Crystals of space group R3m: effective electron mass, mean nearest-neighbour distance and density

The effective electron mass, mean nearest-neighbour distance and density of 9 crystals of space group R3m are given in the table below. None of these values is measured: each was calculated with r2SCAN in the unnamed code.

| crystal | electron mass (mₑ) | mean nearest-neighbour distance (Å) | density (g/cm³) |
|---|---|---|---|
| Al3Ga4Sb7 | 0.05 | 2.6598 | 4.9 |
| Zn2Cd2SeS3 | 0.16 | 2.4344 | 4.7 |
| Zn3Hg2SeS4 | 0.11 | 2.4097 | 5.9 |
| Y2ScAlN4 | 0.28 | 2.2807 | 5.2 |
| TiSnPb2O6 | 1.02 | 2.0707 | 8.6 |
| ZnGaIn3CdO8 | 0.21 | 2.0613 | 6.7 |
| BaCaTi2O6 | 1.09 | 2.0177 | 5.0 |
| ZnAlTlO4 | 0.26 | 1.9551 | 7.3 |
| K2BrClO6 | 0.94 | 1.8394 | 2.9 |

Looking at the density, the two ends of the range are TiSnPb2O6 at 8.6 g/cm³ and K2BrClO6 at 2.9 g/cm³. Knowing the effective electron mass of a crystal in this table does not say much about its density.

The calculations say nothing about whether all these crystals can be made, and a number of them exist only on paper.